The maximum atomic spin moment and mean nearest-neighbour distance listed here for 13 crystals that contain manganese are calculated values (PBEsol, VASP). Unlike the other columns, the mean atomic mass is fixed by the formula alone.

| crystal | max. spin moment of an atom (μB) | mean nearest-neighbour distance (Å) | mean atomic mass (u) |
|---|---|---|---|
| MnFePd5Pt (Pmmm) | 3.773 | 2.70 | 104.75 |
| BaMnCu2 (P4/mmm) | 3.725 | 2.67 | 79.84 |
| Mn2CdPtSb2 (Cm) | 3.998 | 2.66 | 110.15 |
| SrTiMnSe4 (Imma) | 4.064 | 2.56 | 72.33 |
| Mn2Cu3 (I4/mmm) | 3.453 | 2.51 | 60.10 |
| Mn4CdS5 (R-3m) | 3.910 | 2.50 | 49.25 |
| MnCo2Ni4Pt (Pmm2) | 2.779 | 2.48 | 75.33 |
| MnZnS2 (Cm) | 3.987 | 2.31 | 46.11 |
| Mn3CuC (Pm-3m) | 2.055 | 2.04 | 48.07 |
| MgMnO2 (P3m1) | 4.386 | 2.00 | 27.81 |
| Mn2Re2O7 (Fd-3m) | 4.413 | 2.00 | 54.03 |
| LiMn3CrO8 (P-1) | 2.698 | 1.92 | 27.06 |
| V2Mn2O7 (C2/m) | 4.124 | 1.80 | 29.43 |

Of all entries, MnFePd5Pt reaches the largest mean nearest-neighbour distance, 2.70 Å, while V2Mn2O7 has the smallest mean nearest-neighbour distance, 1.80 Å. Crystals with a larger mean nearest-neighbour distance tend to have a higher mean atomic mass. The tendency fails for MnZnS2 compared with Mn2Re2O7. Its mean nearest-neighbour distance is larger (2.31 Å against 2.00 Å), but its mean atomic mass is lower (46.11 u against 54.03 u). Calculations of this kind do not show whether all of these crystals can be made. Some exist only on paper.